### Mean nearest-neighbour distance and band gap of crystals that contain gallium

Shown below are 11 crystals that contain gallium with their mean nearest-neighbour distance and band gap. All values were calculated with PW91 using GPAW 26.7.0.

| crystal | structure | mean nearest-neighbour distance (Å) | band gap (eV) |
|---|---|---|---|
| Lu2Ga8Co | P4/mmm | 2.74 | 0.00 |
| BaZn2Ga2 | P4/nmm | 2.83 | 0.00 |
| GaSi | I-4m2 | 2.62 | 0.00 |
| MnGa | P4/mmm | 2.65 | 0.00 |
| GaN | rock salt | 2.14 | 0.33 |
| AlGaSbP | R3m | 2.47 | 0.34 |
| Ga6AsN5 | P31m | 2.03 | 0.75 |
| AlGaCu2O4 | P-3m1 | 1.91 | 1.15 |
| Al2Ga2AsP3 | Fmm2 | 2.40 | 1.45 |
| GaInO3 | R3c | 2.02 | 1.48 |
| LaYGa2O6 | R32 | 2.07 | 3.38 |

A mean band gap of 2.00 eV is found for the 3 crystals that contain oxygen, against 0.36 eV for all other entries. There is a tendency for the mean nearest-neighbour distance to be smaller where the band gap is larger. LaYGa2O6 and AlGaCu2O4 go against this tendency. The band gap of LaYGa2O6 is larger (3.38 eV against 1.15 eV), while its mean nearest-neighbour distance is larger: 2.07 Å against 1.91 Å. Likewise, the mean nearest-neighbour distance of Al2Ga2AsP3 is larger than that of Ga6AsN5 (2.40 Å and 2.03 Å), even though Al2Ga2AsP3 has a larger band gap (1.45 eV and 0.75 eV).